## Volume per atom, maximum atomic spin moment and formation energy of crystals of two elements, a worked exercise

For this exercise we take 10 crystals of two elements and tabulate their volume per atom, maximum atomic spin moment and formation energy. Every value was calculated with PBEsol, using VASP.

| crystal | volume per atom (Å³) | max. spin moment of an atom (μB) | formation energy (eV/atom) |
|---|---|---|---|
| MnSb (P6_3/mmc) | 24.72 | 3.62 | 0.371 |
| FeCo6 (Cmcm) | 10.91 | 2.31 | 0.204 |
| CoMo3 (Immm) | 14.21 | 1.01 | 0.178 |
| Co5Pd (P4/mmm) | 11.16 | 1.70 | 0.057 |
| CoPt (C2/m) | 12.92 | 1.83 | -0.054 |
| VCo (CsCl type) | 11.65 | 1.18 | -0.077 |
| Ti3Sn (Fm-3m) | 17.27 | 0.79 | -0.245 |
| Fe2Si (P6_3/mmc) | 10.83 | 2.04 | -0.351 |
| ScNi3 (Cu3Au type) | 12.19 | 0.20 | -0.404 |
| YNi3 (R-3m) | 13.81 | 0.04 | -0.408 |

The highest formation energy in the table belongs to MnSb, at 0.371 eV/atom, and the lowest to YNi3, at -0.408 eV/atom. The maximum atomic spin moment and the formation energy broadly rise together: the crystals with a larger maximum atomic spin moment are, for the most part, those with a higher formation energy.

This does not hold for every pair. Although the maximum atomic spin moment of Fe2Si (2.04 μB) is larger than that of CoMo3 (1.01 μB), the formation energy of Fe2Si is lower: -0.351 eV/atom against 0.178 eV/atom. Of the crystals listed, 5 contain cobalt. Their mean formation energy is 0.062 eV/atom, against -0.207 eV/atom for the others.